### Maximum atomic spin moment and gap between filled and empty levels of point defects in crystals that contain magnesium

In this table, 7 point defects in crystals that contain magnesium appear with their maximum atomic spin moment and gap between filled and empty levels. None of the numbers were measured. All were calculated with DD-r2SCANH in VASP 6.6.1. All structures were first relaxed with r2SCAN, and these relaxed structures were used here.

```
crystal,crystal structure,defect,max. spin moment of an atom (μB),gap between filled and empty levels (eV)
Mg2BiAsO6,Cmcm,4.17% P,0.355,3.4
MgInAg2F7,Imma,"Cd-doped, cell of 44 atoms",0.710,2.3
MgMoO4,P2/c,"In-doped, cell of 24 atoms",0.757,1.5
MgTiO3,R3c,"Ta-doped, cell of 40 atoms",0.245,0.0
MgSe,zinc blende,"Ge-doped, cell of 54 atoms",0.606,3.0
Mg2SiO4,P-3m1,"Sb-doped, cell of 42 atoms",0.285,3.5
Mg3WN4,Pmn2_1,"V-doped, cell of 32 atoms",0.287,1.5
```

Knowing the maximum atomic spin moment of a crystal here says little about its gap between filled and empty levels. Similar maximum atomic spin moment (0.285 μB for Sb-doped Mg2SiO4, 0.287 μB for V-doped Mg3WN4) goes here with a clearly different gap between filled and empty levels (3.5 eV and 1.5 eV). Of all entries, Sb-doped Mg2SiO4 has the largest gap between filled and empty levels (3.5 eV) and Ta-doped MgTiO3 the smallest (0.0 eV).